For 7 point defects in crystals that contain magnesium we give the gap between filled and empty levels and maximum atomic spin moment. All values were computed with HSE06@PBE using GPAW 26.7.0. The geometries used here come from relaxations with r2SCAN.

\begin{tabular}{lrrrr}
\hline
crystal & crystal structure & defect & gap between filled and empty levels (eV) & max. spin moment of an atom (μB) \\
\hline
MgSe2 & Pa-3 & Br-doped, cell of 24 atoms & 1.4 & 0.297 \\
Mg3CdF8 & C2/m & 12.5\% O & 3.6 & 0.517 \\
MgSiN2 & Pna2\_1 & 12.5\% Sb & 1.2 & 0.138 \\
Mg2Cd2Te3Se & C2 & 5.56\% Sb & 0.7 & 0.192 \\
Mg2ZnO3 & P-3m1 & Ag-doped, cell of 24 atoms & 1.4 & 0.439 \\
Mg2SiGeN4 & I-4 & Si vacancy, cell of 39 atoms & 1.6 & 0.284 \\
Na2MgSe2 & Ibam & P-doped, cell of 30 atoms & 1.2 & 0.251 \\
\hline
\end{tabular}

The extremes of gap between filled and empty levels are Mg3CdF8 with 12.5% O with 3.6 eV and Mg2Cd2Te3Se with 5.56% Sb with 0.7 eV. Crystals with a larger gap between filled and empty levels mostly have a larger maximum atomic spin moment as well. The Si vacancy in Mg2SiGeN4 and Ag-doped Mg2ZnO3 go against this: the Si vacancy in Mg2SiGeN4 has the larger gap between filled and empty levels (1.6 eV against 1.4 eV), yet its maximum atomic spin moment is smaller (0.284 μB against 0.439 μB). Crystals that contain selenium (3 of them) have an average gap between filled and empty levels of 1.1 eV, and the others one of 1.9 eV.